I computed the minimum direct gap, electron affinity and ionisation energy of 13 films with (110) faces at the LAK level with VASP, and the table below summarizes the values. The crystal structures had been relaxed with r2SCAN before these calculations.

| crystal | crystal structure | film | minimum direct gap (eV) | electron affinity (eV) | ionisation energy (eV) |
|---|---|---|---|---|---|
| NbN(110) | I4_1md | 6.1 Å | 0.35 | 2.656 | 3.005 |
| Ca2AuBi(110) | Heusler | 10.6 Å | 0.43 | 3.141 | 3.379 |
| InSb(110) | zinc blende | 13.8 Å | 0.88 | 3.823 | 4.703 |
| SnPbTe2(110) | P4/mmm | 6.4 Å | 0.96 | 3.168 | 4.085 |
| InAgSe2(110) | I-42d | 8.6 Å | 1.60 | 4.323 | 5.923 |
| HfSnS4(110) | Imma | 10.3 Å | 1.62 | 4.930 | 6.541 |
| Cs2PtBr6(110) | Fm-3m | 15.0 Å | 1.72 | 5.021 | 6.743 |
| SrCaTe2(110) | P4/mmm | 16.2 Å | 2.30 | 2.489 | 4.790 |
| GaP(110) | zinc blende | 7.7 Å | 2.48 | 3.993 | 5.774 |
| Nb2O5(110) | C2/m | 11.0 Å | 2.94 | 4.142 | 6.991 |
| HfSnO4(110) | I4_1md | 4.8 Å | 2.97 | 5.207 | 8.166 |
| ZnS(110) | zinc blende | 15.4 Å | 3.24 | 3.215 | 6.458 |
| TiO2(110) | I4_1/amd | 5.3 Å | 3.36 | 4.250 | 7.608 |

Of the crystals in the table, TiO2(110) has the largest minimum direct gap (3.36 eV) and NbN(110) the smallest (0.35 eV). Looking at the ionisation energies and minimum direct gaps together, a higher ionisation energy is mostly accompanied by a larger minimum direct gap. For HfSnS4(110) and GaP(110), the trend is reversed: HfSnS4(110) has the higher ionisation energy of the two (6.541 eV and 5.774 eV), but the minimum direct gap of HfSnS4(110) (1.62 eV) is smaller than that of GaP(110) (2.48 eV). I also find the tendency broken for InAgSe2(110) and SrCaTe2(110). Here InAgSe2(110) has an ionisation energy of 5.923 eV and SrCaTe2(110) one of 4.790 eV, so the ionisation energy of InAgSe2(110) is higher, but the minimum direct gap of InAgSe2(110) is smaller, at 1.60 eV against 2.30 eV.